This table holds mean nearest-neighbour distance, elastic constant C11, Poisson's ratio and Debye temperature of 11 crystals that contain platinum, each computed with EAM using LAMMPS.

| crystal | mean nearest-neighbour distance (Å) | C11 (GPa) | Poisson's ratio | elastic Debye temperature (K) |
|---|---|---|---|---|
| CoNiPt2 (R-3m) | 2.60 | 326.6 | 0.3711 | 280 |
| Fe2Pd3Pt3 (P4mm) | 2.68 | 291.1 | 0.3614 | 300 |
| Fe3Ni4Pt (P4/mmm) | 2.48 | 294.9 | 0.3516 | 337 |
| PdPt3 (Cu3Au type) | 2.76 | 343.0 | 0.3950 | 250 |
| CoCuPt2 (R3m) | 2.57 | 299.1 | 0.3603 | 272 |
| NiPt2W (P4/mmm) | 2.68 | 231.9 | 0.4038 | 219 |
| CoNiCuPt (P4mm) | 2.52 | 246.6 | 0.3476 | 305 |
| Al3CuPt (P3m1) | 2.53 | 108.4 | 0.4314 | 179 |
| Co3NiPt (P3m1) | 2.37 | 228.0 | 0.4163 | 245 |
| Co3Pt (Cu3Au type) | 2.56 | 229.2 | 0.3709 | 302 |
| Au7Pt (Fm-3m) | 2.87 | 187.3 | 0.4197 | 159 |

The Poisson's ratio spans 0.3476 (CoNiCuPt) to 0.4314 (Al3CuPt). The Poisson's ratio tends to fall as the Debye temperature rises, with some exceptions. Co3Pt and CoCuPt2 run against this: Co3Pt has the higher Debye temperature (302 K against 272 K), yet its Poisson's ratio is higher, 0.3709 against 0.3603.